# Crystals of space group Cmmm: net spin moment per atom and degree of spin polarisation near the Fermi level

Calculated data: net spin moment per atom and degree of spin polarisation near the Fermi level of 8 crystals of space group Cmmm. Method: revPBE. Program: FLEUR. The calculations use structures relaxed beforehand with PBEsol.

```
crystal  net moment per atom (μB)  degree of spin polarisation (%)
NbRuO4                      0.071                            24.77
NiCuCl4                     0.168                            85.75
CoCu3                       0.368                            49.63
CoAg3                       0.424                            58.66
Ni3Pd                       0.578                            79.12
MnCuCl4                     0.667                            99.90
FeCuCl4                     0.722                             2.35
FeCo                        2.171                            60.90
```

FeCo has the largest net spin moment per atom in the table, 2.171 μB. NbRuO4 has the smallest net spin moment per atom, 0.071 μB. In this table, net spin moment per atom and degree of spin polarisation near the Fermi level show no clear relation.